The table lists the calculated shear modulus, density, longitudinal speed of sound and Poisson's ratio of 11 crystals that contain gold, obtained with PBEsol in Quantum ESPRESSO.

```
crystal,structure,shear modulus (GPa),density (g/cm³),longitudinal speed of sound (km/s),Poisson's ratio
ZnAu3,Cu3Au type,22.60,16.80,3.4,0.433
ScAuO2,R-3m,44.26,8.42,5.0,0.366
AlAu3,Cu3Au type,26.55,15.59,3.6,0.422
MgAu3,Cu3Au type,29.85,15.12,3.4,0.398
AuPt,P4/mmm,42.59,20.42,3.7,0.413
RbK2AuO,P4/mmm,11.92,4.25,2.9,0.258
ScAuSn,half-Heusler,49.98,9.08,4.3,0.289
Cu6AuPt,Fm-3m,71.31,12.86,4.7,0.334
AuRh3,Cu3Au type,98.58,14.61,5.1,0.329
Y2AgAu,Heusler,32.62,8.87,3.8,0.332
SrAuSb,P6_3/mmc,30.87,8.25,3.4,0.264
```

The shear modulus ranges from 11.92 GPa for RbK2AuO to 98.58 GPa for AuRh3. The crystals with a higher shear modulus mostly also have a higher longitudinal speed of sound. Compared with AlAu3, SrAuSb has the higher shear modulus (30.87 GPa against 26.55 GPa), yet its longitudinal speed of sound is lower, at 3.4 km/s against 3.6 km/s.